Computed shear modulus, lattice parameter b and Poisson's ratio for crystals of space group Pnma

Using the unnamed code at the HSE06 level, I obtained the shear modulus, lattice parameter b and Poisson's ratio of 6 crystals of space group Pnma, as listed below.

| crystal | shear modulus (GPa) | b (Å) | Poisson's ratio |
|---|---|---|---|
| PdGe | 50.6 | 3.48 | 0.337 |
| NiSi | 53.2 | 3.31 | 0.356 |
| IrGe | 59.5 | 3.43 | 0.354 |
| Y2O3 | 73.4 | 3.31 | 0.291 |
| Sc2O3 | 81.1 | 3.04 | 0.295 |
| Al2Ru | 93.0 | 4.13 | 0.280 |

Crystals with a higher Poisson's ratio mostly have a lower shear modulus. I note an exception in NiSi and PdGe: NiSi has the higher Poisson's ratio (0.356, against 0.337 for PdGe), while its shear modulus of 53.2 GPa is higher than the 50.6 GPa of PdGe.